All entries in the table below, the maximum atomic spin moment and surface energy of 9 films with (10-10) faces, are results of calculations with PBE performed in Quantum ESPRESSO 7.5.

| crystal | crystal structure | film | max. spin moment of an atom (μB) | surface energy (J/m²) |
|---|---|---|---|---|
| Ni(10-10) | hcp | 17.2 Å | 0.780 | 2.0 |
| CoIr(10-10) | NiAs type | 9.2 Å | 1.921 | 2.3 |
| Co(10-10) | P6_3/mmc | 6.5 Å | 1.839 | 2.3 |
| MnTe(10-10) | NiAs type | 11.0 Å | 3.926 | 0.4 |
| CoPd(10-10) | R-3m | 6.2 Å | 2.046 | 1.6 |
| FePd(10-10) | R-3m | 4.7 Å | 2.986 | 1.6 |
| CrSb(10-10) | NiAs type | 10.4 Å | 3.090 | 0.9 |
| NiPd(10-10) | R-3m | 5.4 Å | 0.968 | 1.7 |
| Co2Pd(10-10) | CdI2 type | 6.8 Å | 2.005 | 1.9 |

As a rule, crystals with a higher surface energy tend to have a smaller maximum atomic spin moment, though the tendency is not strict. A counterexample is provided by CoIr(10-10) and NiPd(10-10). With a surface energy of 2.3 J/m², CoIr(10-10) lies above NiPd(10-10) at 1.7 J/m², but its maximum atomic spin moment, at 1.921 μB, is larger than the 0.968 μB found for NiPd(10-10). The maximum atomic spin moment spans a range from 0.780 μB for Ni(10-10) to 3.926 μB for MnTe(10-10).